Below are 6 crystals of space group C2 that contain iodine. For each, the table gives lattice parameter a and lattice parameter b as calculated with r2SCAN in VASP.

| crystal | a (Å) | b (Å) |
|---|---|---|
| Cd2CuAg3I8 | 9.0674 | 12.621 |
| Cd2Cu3AgI8 | 8.7718 | 12.517 |
| Cd4Bi6ICl | 8.8911 | 10.743 |
| Cd4Sb6ICl | 8.7994 | 10.470 |
| Cd4P6ICl | 8.1915 | 9.226 |
| Cd4IN6Cl | 7.5075 | 8.220 |

The lattice parameter a follows the lattice parameter b in most cases. A larger lattice parameter b tends to mean a larger lattice parameter a. Compare Cd2Cu3AgI8 with Cd4Bi6ICl. Cd2Cu3AgI8 has the larger lattice parameter b (12.517 Å against 10.743 Å), but its lattice parameter a is smaller (8.7718 Å against 8.8911 Å). Lattice parameter a ranges from 7.5075 Å for Cd4IN6Cl to 9.0674 Å for Cd2CuAg3I8.

Some of these crystals exist only on paper. Calculations of this kind cannot tell which ones can be made.